# Films with (010) faces: band gap and ionisation energy

Calculated band gap and ionisation energy are given for 8 films with (010) faces, using MS2 as implemented in GPAW. All structures had previously been relaxed at the PBEsol level.

| crystal | crystal structure | film | band gap (eV) | ionisation energy (eV) |
|---|---|---|---|---|
| RbBSe3(010) | P2_1/c | 6.1 Å | 2.4 | 4.004 |
| ZnGeN2(010) | Pna2_1 | 9.6 Å | 1.8 | 6.077 |
| GaIn3As2P2(010) | Cm | 8.3 Å | 1.4 | 5.280 |
| AlGaAsP(010) | Pmc2_1 | 20.4 Å | 1.3 | 5.419 |
| Ga3InP4(010) | Cm | 9.8 Å | 1.2 | 5.515 |
| GaAlAs2(010) | Cm | 10.1 Å | 1.0 | 5.375 |
| CsRbSiI5Br(010) | Imm2 | 15.9 Å | 0.8 | 5.827 |
| Ge3SnTe4(010) | Cm | 4.2 Å | 0.4 | 4.415 |

We find the smallest band gap for Ge3SnTe4(010), 0.4 eV, and the largest for RbBSe3(010), 2.4 eV. Within this table, band gap gives little indication of ionisation energy.